**Quasiparticle mass enhancement and maximum lasting d-shell moment across a set of crystals that contain boron**

For 16 crystals that contain boron, the quasiparticle mass enhancement and maximum lasting d-shell moment were calculated with PBEsol+DMFT using w2dynamics 1.1.5 on the bands of Quantum ESPRESSO 7.5, and the results are collected in the following table. The geometries were taken from an earlier relaxation with r2SCAN. DMFT describes the paramagnet at 600 K. Of the quantities in the table, the mean atomic mass is the one that follows from the formula rather than from a calculation.

```
crystal  structure  mass enhancement  mean atomic mass (u)  max. lasting moment of a d shell (μB)
NbB           Cmcm              1.07                    52                                    0.0
TiB2      I4_1/amd              1.07                    23                                    0.0
ReMoB2       I-4m2              1.03                    76                                    0.1
TiB2        P6/mmm              1.09                    23                                    0.1
NbB2        P6/mmm              1.06                    38                                    0.1
Ta3NbB4      Pm-3m              1.01                    85                                    0.1
NbB2      I4_1/amd              1.06                    38                                    0.1
ZrCoBC      P4/nmm              1.32                    43                                    0.1
VWBC          Amm2              1.14                    64                                    0.2
CrB       I4_1/amd              1.24                    31                                    0.2
CrB           Cmcm              1.26                    31                                    0.2
VWB4          Pmmm              1.19                    46                                    0.3
Co2B          Pnma              1.61                    43                                    0.4
MnWB4       P2_1/m              1.74                    47                                    0.9
MnW3B8          Pm              1.69                    58                                    1.2
MnB       I4_1/amd              3.15                    33                                    1.3
```

At 3.15, the quasiparticle mass enhancement of MnB is largest among these crystals, and at 1.01, that of Ta3NbB4 is smallest. In these crystals, a larger quasiparticle mass enhancement generally goes along with a larger maximum lasting d-shell moment. A counterexample is provided by NbB, whose quasiparticle mass enhancement of 1.07 is larger than the 1.01 of Ta3NbB4, while its maximum lasting d-shell moment of 0.0 μB is smaller than that of Ta3NbB4, which is 0.1 μB. Averaged over the 3 crystals that contain manganese, the quasiparticle mass enhancement is 2.19, compared with 1.17 for the others.